# Crystals of space group P-3m1 that contain selenium: volume per atom and density of states near the Fermi level

For 11 crystals of space group P-3m1 that contain selenium, the table gives volume per atom and density of states near the Fermi level as calculated with r2SCAN+D3(BJ) in VASP 6.6.1.

| crystal | volume per atom (Å³) | DOS within 0.2 eV of the Fermi level (states/eV per atom) |
|---|---|---|
| ZrHfTe2Se2 | 27.912 | 0.2 |
| TiSeS | 20.345 | 0.2 |
| TaSnSe4 | 24.140 | 0.4 |
| Pt2SnSe6 | 22.759 | 0.1 |
| GaTlTeSe | 30.275 | 0.1 |
| ZrTaSe4 | 23.654 | 0.4 |
| TiTaSe4 | 21.874 | 0.4 |
| Ge3Se4S2 | 21.731 | 0.1 |
| SnTeSe | 28.862 | 0.4 |
| TaPtSe4 | 22.253 | 0.4 |
| HfTaSe4 | 23.519 | 0.4 |

At the top of the range, GaTlTeSe reaches a volume per atom of 30.275 Å³. At the bottom stands TiSeS with 20.345 Å³. In this table the volume per atom and the density of states near the Fermi level show no clear relation.